Table of substitution energy and density of states near the Fermi level for point defects in crystals that contain titanium

The table lists the calculated substitution energy and density of states near the Fermi level of 11 point defects in crystals that contain titanium, obtained with PBEsol in GPAW.

| crystal | crystal structure | defect | substitution energy (eV) | DOS within 0.4 eV of the Fermi level (states/eV per atom) |
|---|---|---|---|---|
| ZrHfTiN3 | Imm2 | O-doped, cell of 30 atoms | -1.53 | 0.380 |
| Ti2WSi6 | C222 | Mg-doped, cell of 36 atoms | 3.12 | 0.317 |
| Zr2HfTiN2 | Amm2 | C-doped, cell of 24 atoms | 2.00 | 0.530 |
| HfTiN2 | P4/mmm | Sc-doped, cell of 32 atoms | -0.94 | 0.364 |
| Ti2Al9W | P4/mmm | Si-doped, cell of 24 atoms | 0.29 | 0.612 |
| TiMo | CsCl type | Ta-doped, cell of 32 atoms | 0.25 | 1.445 |
| ZrTi2PtSi4 | Pm | Al-doped, cell of 32 atoms | 0.16 | 0.591 |
| Ti3TaSi4 | Pmmm | Sb-doped, cell of 32 atoms | 1.08 | 0.595 |
| TiNbCN | P4/mmm | W-doped, cell of 32 atoms | 1.49 | 0.388 |
| TiPtTe2Se2 | – | Cl-doped, sheet, cell of 24 atoms | -0.93 | 0.521 |
| TiSb2 | I4/mcm | As-doped, cell of 24 atoms | -0.05 | 0.400 |

The density of states near the Fermi level of these crystals shows no clear dependence on their substitution energy. Of the crystals listed, Ta-doped TiMo has the highest density of states near the Fermi level (1.445 states/eV per atom) and Mg-doped Ti2WSi6 the lowest density of states near the Fermi level (0.317 states/eV per atom). All defects are neutral. Their energies are given for atoms exchanged with the pure elements.